Below: Young's modulus and density of states near the Fermi level for 9 crystals that contain phosphorus, as calculated with PBEsol in VASP.

| crystal | structure | Young's modulus (GPa) | DOS within 0.2 eV of the Fermi level (states/eV per atom) |
|---|---|---|---|
| WP | I4_1md | 319.9 | 0.53 |
| MoP | Pnma | 315.9 | 0.51 |
| TaNbMoP3 | R3 | 330.4 | 0.42 |
| TiTaMoP3 | P3m1 | 284.4 | 0.38 |
| Al2SbP | R-3m | 71.7 | 0.37 |
| ZrZn4As2P2 | P4/mmm | 95.5 | 0.18 |
| AlInSbP | R3m | 76.2 | 0.08 |
| AlIn2Sb2P | P3m1 | 60.1 | 0.06 |
| AlIn2SbP2 | P3m1 | 69.9 | 0.06 |

TaNbMoP3 came out with the highest Young's modulus (330.4 GPa), while AlIn2Sb2P had the lowest Young's modulus (60.1 GPa). The table showed a tendency for the Young's modulus to be higher in crystals whose density of states near the Fermi level was higher.

One case ran the other way: WP, with the higher density of states near the Fermi level (0.53 states/eV per atom against 0.42 states/eV per atom for TaNbMoP3), had a Young's modulus of 319.9 GPa, lower than the 330.4 GPa of TaNbMoP3. Mean Young's modulus: 69.5 GPa for the 4 crystals that contain antimony, 269.2 GPa for the others.